Each row is one of 7 point defects in crystals that contain zirconium. The columns give the defect formation energy, outward shift of the neighbours and maximum shift of a host atom. These are calculated values (MACE-MPA-0, MACE 0.3.16).

```
crystal    crystal structure                                                                                      defect  defect formation energy (eV)  mean outward shift of neighbours (Å)  max. shift of a host atom (Å)
Zr2HfTiO8               Immm                                                         Hf-on-Zr antisite, cell of 36 atoms                        -0.737                                -0.025                           0.03
ZrTi2N3                P-3m1                                                         Ti-on-Zr antisite, cell of 24 atoms                         0.024                                -0.065                           0.07
ZrHfTeS3                   –                                     Te-on-S antisite (site 2 of 3), sheet, cell of 36 atoms                         0.994                                 0.065                           0.10
Zr4CN3                  R-3m                                                                 C vacancy, cell of 31 atoms                         1.968                                 0.064                           0.06
Sr2ZrTiO6               I4/m                                                         Ti-on-Sr antisite, cell of 30 atoms                         2.210                                -0.035                           0.61
ZrTiO4                 I-4m2  O vacancy (next to 2 Ti and 1 Zr), −1% biaxial strain in the (001) plane, cell of 29 atoms                         4.713                                 0.287                           0.42
Mg2Zr3O8              P6_3mc                                                         Mg-on-Zr antisite, cell of 26 atoms                         6.231                                 0.030                           0.14
```

The Hf-on-Zr antisite in Zr2HfTiO8 has the lowest defect formation energy of all entries. The Mg-on-Zr antisite in Mg2Zr3O8 has the highest defect formation energy. Compare the maximum shift of a host atom and defect formation energy columns. Mostly, where the maximum shift of a host atom is larger, the defect formation energy is higher too. The trend is not strict. For the Ti-on-Sr antisite in Sr2ZrTiO6 the maximum shift of a host atom is 0.61 Å, for the Mg-on-Zr antisite in Mg2Zr3O8 it is 0.14 Å. So the Ti-on-Sr antisite in Sr2ZrTiO6 has the larger maximum shift of a host atom. But the defect formation energy of the Ti-on-Sr antisite in Sr2ZrTiO6 (2.210 eV) is lower than that of the Mg-on-Zr antisite in Mg2Zr3O8 (6.231 eV). Of the crystals listed, 4 contain oxygen. Their defect formation energy averages 3.104 eV, against 0.995 eV for the others. Each defect is neutral. Its energy counts atoms that are exchanged with the pure elements.